Calculations with r2SCAN+D3(BJ) in the unnamed code gave the band gap, volume per atom and formation energy of 14 crystals that contain calcium shown in the table.

| crystal | structure | band gap (eV) | volume per atom (Å³) | formation energy (eV/atom) |
|---|---|---|---|---|
| CaGaC | P4/nmm | 0.00 | 17.2 | 0.238 |
| CaOs4Sb12 | Im-3 | 0.00 | 23.8 | -0.182 |
| CaH6C2 | P2_1/c | 3.66 | 9.0 | -0.271 |
| CaCu2Sn2 | C2/m | 0.00 | 20.7 | -0.345 |
| Ca6Ag6SbAsP4 | P-6 | 0.00 | 20.5 | -0.876 |
| Ca3Ag3As2P | P-6 | 0.00 | 20.4 | -0.920 |
| Ca2CuBr2O2 | I4/mmm | 0.00 | 18.1 | -2.262 |
| Ba2Sr2CaO5 | Cm | 2.87 | 17.9 | -2.944 |
| SrCa3Nb2O9 | P-3m1 | 3.51 | 14.9 | -3.065 |
| Ca2TaAlO6 | P4/mmm | 2.13 | 11.4 | -3.320 |
| Ca2TiSiO6 | Fm-3m | 2.91 | 10.1 | -3.346 |
| Ca2ScTaO6 | P4/mmm | 2.44 | 12.7 | -3.373 |
| SrCaZrTiO6 | I-4 | 3.32 | 12.4 | -3.538 |
| Ca2SF2 | P-3m1 | 4.06 | 17.0 | -3.564 |

A larger band gap mostly goes with a smaller volume per atom. One exception: band gap is 4.06 eV for Ca2SF2 and 2.13 eV for Ca2TaAlO6, while volume per atom is 17.0 Å³ for Ca2SF2 and 11.4 Å³ for Ca2TaAlO6, so the volume per atom of Ca2SF2 is larger despite its larger band gap.